### Table of volume per atom, Debye temperature and shear modulus for crystals of space group P-3m1 that contain oxygen

12 crystals of space group P-3m1 that contain oxygen were calculated with r2SCAN in the unnamed code. The table gives their volume per atom, Debye temperature and shear modulus.

```json
[
  {"crystal": "Mg2NbO3", "volume per atom (Å³)": 9.71, "elastic Debye temperature (K)": 769.3, "shear modulus (GPa)": 133.73},
  {"crystal": "Hf2CO", "volume per atom (Å³)": 12.18, "elastic Debye temperature (K)": 447.8, "shear modulus (GPa)": 127.29},
  {"crystal": "Mg2TaO3", "volume per atom (Å³)": 9.71, "elastic Debye temperature (K)": 613.5, "shear modulus (GPa)": 123.95},
  {"crystal": "Sr3Ti2RuO9", "volume per atom (Å³)": 11.98, "elastic Debye temperature (K)": 636.6, "shear modulus (GPa)": 108.04},
  {"crystal": "LuGa2InO6", "volume per atom (Å³)": 11.70, "elastic Debye temperature (K)": 490.8, "shear modulus (GPa)": 83.41},
  {"crystal": "AlGa2InO6", "volume per atom (Å³)": 10.62, "elastic Debye temperature (K)": 561.4, "shear modulus (GPa)": 80.59},
  {"crystal": "LaLuAl2O6", "volume per atom (Å³)": 12.37, "elastic Debye temperature (K)": 475.2, "shear modulus (GPa)": 67.48},
  {"crystal": "BaSr2MgGe2O8", "volume per atom (Å³)": 13.90, "elastic Debye temperature (K)": 471.6, "shear modulus (GPa)": 61.33},
  {"crystal": "BaSrO2", "volume per atom (Å³)": 18.70, "elastic Debye temperature (K)": 322.3, "shear modulus (GPa)": 37.75},
  {"crystal": "K3NaS2O8", "volume per atom (Å³)": 14.45, "elastic Debye temperature (K)": 397.7, "shear modulus (GPa)": 23.46},
  {"crystal": "K3NaSe2O8", "volume per atom (Å³)": 15.78, "elastic Debye temperature (K)": 335.5, "shear modulus (GPa)": 20.78},
  {"crystal": "CsScMo2O8", "volume per atom (Å³)": 19.87, "elastic Debye temperature (K)": 287.3, "shear modulus (GPa)": 19.28}
]
```

The volume per atom and the Debye temperature tend to move in opposite directions across the table. Compare Sr3Ti2RuO9 with AlGa2InO6: volume per atom 11.98 Å³ and 10.62 Å³, Debye temperature 636.6 K and 561.4 K. Here the larger volume per atom comes with the higher Debye temperature. Averaged over the 3 crystals that contain magnesium, the volume per atom is 11.11 Å³. The remaining entries average 14.18 Å³.

These results say nothing about whether each crystal can be made. Some exist only on paper so far.